### Computed shear modulus and mean nearest-neighbour distance for crystals of space group P4/nmm

Below are 6 crystals of space group P4/nmm. The shear modulus and mean nearest-neighbour distance shown for them are PBEsol results from VASP 6.6.1.

```
crystal,shear modulus (GPa),mean nearest-neighbour distance (Å)
SrPdPtAs2,33.37,2.67
PtSi,84.65,2.42
KMnSb,16.38,2.96
CsMnSb,12.04,3.04
ZrNiGe2,78.26,2.55
In2SbAs,16.93,2.82
```

- In the table, PtSi has the highest shear modulus. That value is 84.65 GPa. At the other end sits CsMnSb, with 12.04 GPa.
- Line the crystals up by shear modulus. Read that line backwards and you have them ordered by mean nearest-neighbour distance.
- Take the 3 crystals that contain antimony as one group. Their shear modulus averages 15.12 GPa. Everything else averages 65.43 GPa.